This table holds mean nearest-neighbour distance, transverse speed of sound and Poisson's ratio for 10 crystals of space group C2/m, each obtained from PBE calculations run in the unnamed plane-wave code.

| crystal | mean nearest-neighbour distance (Å) | transverse speed of sound (km/s) | Poisson's ratio |
|---|---|---|---|
| Sc4AlN5 | 2.1873 | 5.9 | 0.2065 |
| YSc4AlN6 | 2.2157 | 5.5 | 0.2128 |
| Ba2SiN2Cl2 | 2.3850 | 1.9 | 0.3232 |
| Li2TiCoO4 | 2.0271 | 3.8 | 0.2770 |
| HfTa2Mo2C5 | 2.1779 | 4.0 | 0.2357 |
| HfSnO4 | 2.0676 | 2.6 | 0.3682 |
| Sc4GaN5 | 2.2167 | 5.2 | 0.2324 |
| Zn2Cd2SiGeS8 | 2.3971 | 2.4 | 0.3497 |
| AlInO3 | 1.8549 | 3.5 | 0.3014 |
| Sc4AlInN6 | 2.1943 | 5.1 | 0.2323 |

No clear relation between mean nearest-neighbour distance and transverse speed of sound appears in this table. With mean nearest-neighbour distances of 2.1873 Å and 2.1779 Å, Sc4AlN5 and HfTa2Mo2C5 are almost equal in mean nearest-neighbour distance, while their transverse speeds of sound of 5.9 km/s and 4.0 km/s differ clearly. The mean nearest-neighbour distance is largest for Zn2Cd2SiGeS8 at 2.3971 Å and smallest for AlInO3 at 1.8549 Å. Some of these crystals exist only on paper, and calculations of this kind do not show which of them can be made.